For 9 crystals that contain cobalt, mean nearest-neighbour distance and density were calculated with MACE-MPA-0 in MACE and are tabulated below. The mean atomic mass is not a calculated result but follows from the formula. Some of these crystals exist only on paper, and calculations of this kind do not show which can be made.

| crystal | structure | mean atomic mass (u) | mean nearest-neighbour distance (Å) | density (g/cm³) |
|---|---|---|---|---|
| KCoF3 | cubic perovskite | 31.01 | 2.246 | 3.606 |
| VCoNiRuSi8 | Cm | 41.19 | 2.331 | 4.854 |
| Co2PdRuSi8 | P2/m | 45.84 | 2.331 | 5.337 |
| HfNbCo4Si4 | Cmmm | 61.95 | 2.348 | 7.908 |
| CoNi2SiGe5 | Imm2 | 63.06 | 2.429 | 6.830 |
| MnCoSeS | P-6m2 | 56.23 | 2.479 | 5.874 |
| CoNi2Cu | P4mm | 59.97 | 2.483 | 8.898 |
| Co2Cu4Pt | R3m | 81.02 | 2.552 | 10.787 |
| Mn2CoSb | F-43m | 72.64 | 2.609 | 8.827 |

With 2.609 Å, Mn2CoSb tops the table in mean nearest-neighbour distance. At the bottom is KCoF3, with 2.246 Å. Crystals whose mean nearest-neighbour distance is larger tend to have a higher density as well. This does not hold for MnCoSeS and HfNbCo4Si4. Although MnCoSeS has the larger mean nearest-neighbour distance (2.479 Å against 2.348 Å), its density of 5.874 g/cm³ is lower than the 7.908 g/cm³ of HfNbCo4Si4. The mean nearest-neighbour distance of MnCoSeS (2.479 Å) is close to that of CoNi2Cu (2.483 Å), while the densities differ clearly (5.874 g/cm³ and 8.898 g/cm³).